We begin with a table of 11 crystals that contain tellurium and their bulk modulus, band gap and mean nearest-neighbour distance. The values come from calculations with PBE+D3, carried out in CP2K 2026.2. We should keep in mind that the mean atomic mass is taken from the formula. It is not a calculated result.

```json
[
  {"crystal": "BiTe", "structure": "P-3m1", "bulk modulus (GPa)": 36, "band gap (eV)": 0.000, "mean nearest-neighbour distance (Å)": 3.1319, "mean atomic mass (u)": 168.29},
  {"crystal": "Te3Se", "structure": "Im-3m", "bulk modulus (GPa)": 60, "band gap (eV)": 0.000, "mean nearest-neighbour distance (Å)": 3.1042, "mean atomic mass (u)": 115.44},
  {"crystal": "InBiSb6Te12", "structure": "Pm", "bulk modulus (GPa)": 31, "band gap (eV)": 0.000, "mean nearest-neighbour distance (Å)": 3.0481, "mean atomic mass (u)": 129.28},
  {"crystal": "Te3Se5", "structure": "Pm-3m", "bulk modulus (GPa)": 66, "band gap (eV)": 0.000, "mean nearest-neighbour distance (Å)": 2.9659, "mean atomic mass (u)": 97.21},
  {"crystal": "TeSe3", "structure": "Im-3m", "bulk modulus (GPa)": 71, "band gap (eV)": 0.000, "mean nearest-neighbour distance (Å)": 2.9148, "mean atomic mass (u)": 91.13},
  {"crystal": "CdHg3Te4", "structure": "P-43m", "bulk modulus (GPa)": 39, "band gap (eV)": 0.000, "mean nearest-neighbour distance (Å)": 2.8433, "mean atomic mass (u)": 153.07},
  {"crystal": "Cd3HgTe4", "structure": "P-43m", "bulk modulus (GPa)": 40, "band gap (eV)": 0.273, "mean nearest-neighbour distance (Å)": 2.8381, "mean atomic mass (u)": 131.03},
  {"crystal": "ZnHg2Te3", "structure": "I-4m2", "bulk modulus (GPa)": 43, "band gap (eV)": 0.000, "mean nearest-neighbour distance (Å)": 2.7588, "mean atomic mass (u)": 141.56},
  {"crystal": "Cd5Hg2TeS6", "structure": "R3m", "bulk modulus (GPa)": 53, "band gap (eV)": 0.000, "mean nearest-neighbour distance (Å)": 2.5724, "mean atomic mass (u)": 91.66},
  {"crystal": "Ga2TeSe", "structure": "R3m", "bulk modulus (GPa)": 27, "band gap (eV)": 0.397, "mean nearest-neighbour distance (Å)": 2.5231, "mean atomic mass (u)": 86.50},
  {"crystal": "TeSO6", "structure": "R-3", "bulk modulus (GPa)": 115, "band gap (eV)": 0.882, "mean nearest-neighbour distance (Å)": 1.7232, "mean atomic mass (u)": 31.96}
]
```

The band gap and the mean nearest-neighbour distance tend to move in opposite directions: where the band gap is larger, the mean nearest-neighbour distance is mostly smaller. An exception is Cd3HgTe4. Its band gap (0.273 eV) is larger than that of Cd5Hg2TeS6 (0.000 eV), while its mean nearest-neighbour distance (2.8381 Å) is larger than that of Cd5Hg2TeS6 (2.5724 Å). The mean nearest-neighbour distance ranges from 1.7232 Å for TeSO6 to 3.1319 Å for BiTe.